**Density of states near the Fermi level and net spin moment per atom of crystals that contain nickel**

The density of states near the Fermi level and net spin moment per atom of 9 crystals that contain nickel are tabulated below. I obtained them from calculations with LDA (VWN), carried out in FLEUR. The geometries come from an earlier relaxation with PBE.

\begin{tabular}{lrrr}
\hline
crystal & structure & DOS within 0.2 eV of the Fermi level (states/eV per atom) & net moment per atom (μB) \\
\hline
MnNi2Ge & Heusler & 0.7 & 0.96 \\
FeNi6Pt & Pmm2 & 1.3 & 0.86 \\
MnNi & P4/mmm & 0.8 & 2.15 \\
FeNiGe & P6\_3/mmc & 1.1 & 0.72 \\
CoNiPdPt & Pmmm & 1.5 & 0.86 \\
CrNi3 & R-3m & 1.7 & 0.00 \\
NiPt & P2 & 1.7 & 0.47 \\
MnNi2Pt & P2/m & 1.0 & 1.25 \\
Ni3Pt & Cu3Au type & 1.8 & 0.58 \\
\hline
\end{tabular}

No crystal in the table exceeds MnNi in net spin moment per atom (2.15 μB), and none falls below CrNi3 (0.00 μB). The data show an inverse link between net spin moment per atom and density of states near the Fermi level, although some crystals may not follow it. I find that CoNiPdPt and FeNiGe break the tendency. CoNiPdPt has the larger net spin moment per atom (0.86 μB to 0.72 μB), while its density of states near the Fermi level, 1.5 states/eV per atom, is higher than that of FeNiGe, 1.1 states/eV per atom.